Using FLEUR with LDA, the densities of states near the Fermi level were computed for 15 crystals of space group Pm-3m. The table below summarises the results. Prior to these calculations, PBEsol had been used to relax the crystal structures. The column of mean atomic mass followed from the formula alone and was not part of the calculated results.

| crystal | mean atomic mass (u) | DOS within 0.2 eV of the Fermi level (states/eV per atom) |
|---|---|---|
| Al3NiN | 30.73 | 0.3 |
| GaCd3N | 84.19 | 0.6 |
| Ta3AlC | 116.37 | 1.3 |
| Hf3TiN4 | 79.92 | 0.4 |
| ScTi3N4 | 30.57 | 0.4 |
| Li3IrN | 45.41 | 1.0 |
| Zr3VC4 | 46.58 | 0.3 |
| Mg3GaN | 31.33 | 0.3 |
| Zr3NbC4 | 51.83 | 0.2 |
| MgHf3N4 | 76.98 | 0.2 |
| Zr3TaC4 | 62.83 | 0.2 |
| Hf3CrN4 | 80.44 | 0.4 |
| MgSn3S4 | 63.58 | 0.1 |
| NbV3N4 | 37.72 | 0.8 |
| AlFe3B | 41.07 | 1.1 |

The density of states near the Fermi level ranged from 0.1 states/eV per atom for MgSn3S4 to 1.3 states/eV per atom for Ta3AlC. Across these crystals, the density of states near the Fermi level varied without any evident pattern with respect to the mean atomic mass. The 3 crystals that contain aluminium had a mean density of states near the Fermi level of 0.9 states/eV per atom, compared with 0.4 states/eV per atom for the others.